# Computed densities of states near the Fermi level for crystals that contain niobium

The table below lists the densities of states near the Fermi level of 6 crystals that contain niobium, as calculated with vdW-DF-cx in Quantum ESPRESSO 7.5. Before these calculations, the structures had been relaxed using PBE. The mean atomic mass given in the table was not a result of the calculations but followed from the chemical formula.

| crystal | structure | DOS within 0.2 eV of the Fermi level (states/eV per atom) | mean atomic mass (u) |
|---|---|---|---|
| Nb4BPS2 | P-3m1 | 0.511 | 59.7 |
| ZrHfNbN3 | I4mm | 0.351 | 67.4 |
| TaNbC2 | P-6m2 | 0.448 | 74.5 |
| TaNbN2 | P3m1 | 0.252 | 75.5 |
| Nb2Mo2Se5S | Pm | 0.429 | 80.5 |
| Nb4BPTe2 | P-3m1 | 0.573 | 83.6 |

Across these crystals, the mean atomic mass varied without any evident pattern with respect to the density of states near the Fermi level. No crystal in the table exceeded Nb4BPTe2 in density of states near the Fermi level (0.573 states/eV per atom), and none fell below TaNbN2 (0.252 states/eV per atom).